## A table of crystals of space group Pmm2 that contain phosphorus with their densities

Below are the densities of 10 crystals of space group Pmm2 that contain phosphorus. We calculated them with PBE, using CP2K 2026.2. Bear in mind that the mean atomic mass is not a computed value. The formula fixes it.

```
crystal       density (g/cm³)  mean atomic mass (u)
Ca3SbP                  2.560                    55
AlInSbP                 4.349                    74
La2Ga2SbAsP2            4.484                    84
Al2In2Sb2AsP            4.530                    79
GaIn3AsP3               4.666                    73
GaIn3SbP3               4.769                    79
AlSb3As2P2              5.044                    76
In4Sb3P                 5.206                   107
GaIn3BiP3               5.302                    90
Ta3NbP4                 9.894                    95
```

On the whole, a crystal with a higher density also has a higher mean atomic mass. This is a tendency, not a law. Compare AlSb3As2P2 and La2Ga2SbAsP2. AlSb3As2P2 has the higher density, 5.044 g/cm³ against 4.484 g/cm³. But its mean atomic mass, 76 u, is lower than the 84 u of La2Ga2SbAsP2. La2Ga2SbAsP2 is the less dense crystal, though its atoms are heavier. That comes down to volume. Each atom occupies 31.288 Å³ in La2Ga2SbAsP2 and 24.856 Å³ in AlSb3As2P2. Mass divided by volume per atom gives the density. 7 crystals in the table contain antimony. Their mean density is 4.420 g/cm³. The rest average 6.621 g/cm³. As a rule, PBE gives slightly large volumes. The densities are then slightly too low. Whether each crystal can be made is not shown by these calculations. Some exist only on paper.